In the table that follows, 10 point defects in crystals that contain selenium are listed together with their change in volume per atom and substitution energy, as calculated with r2SCAN+SOC in the unnamed plane-wave code.

| crystal | crystal structure | defect | change in volume (%) | substitution energy (eV) |
|---|---|---|---|---|
| Cu4SeO | P-43m | Br-doped, cell of 24 atoms | 1.6 | 2.2 |
| In2CuAsSe2 | I-4m2 | Sb-doped, cell of 30 atoms | 1.4 | 1.5 |
| Sc2SeO2 | I4/mmm | I-doped, cell of 25 atoms | 2.1 | 1.4 |
| In2Ni3Se2 | R-3m | Te-doped, cell of 28 atoms | 1.5 | 0.9 |
| ZnCu2GeSe4 | I-42m | In-doped, cell of 32 atoms | 2.6 | 0.8 |
| GaCuSiSe4 | I-4 | Zn-doped, cell of 35 atoms | 0.1 | 0.6 |
| CuAg2PSe4 | I-4 | As-doped, cell of 40 atoms | 0.9 | 0.3 |
| Mo3Se4 | R-3 | I-doped, cell of 28 atoms | 1.0 | 0.0 |
| PbSe2 | I4/mcm | Cl-doped, cell of 24 atoms | 0.7 | -0.4 |
| Cu2ZnSnSe4 | I-42m | Li-doped, cell of 40 atoms | 0.5 | -1.8 |

Among the crystals listed, Br-doped Cu4SeO has the highest substitution energy, at 2.2 eV, whereas the lowest substitution energy, -1.8 eV, belongs to Li-doped Cu2ZnSnSe4. The change in volume per atom and the substitution energy are broadly related in the same sense, a larger change in volume per atom usually going with a higher substitution energy. Comparison of In-doped ZnCu2GeSe4 with Sb-doped In2CuAsSe2 shows a departure from this pattern. The change in volume per atom of In-doped ZnCu2GeSe4 is larger (2.6 % compared with 1.4 %), whereas its substitution energy is lower (0.8 eV compared with 1.5 eV). The defect energies refer to neutral defects, with atoms exchanged with the pure elements.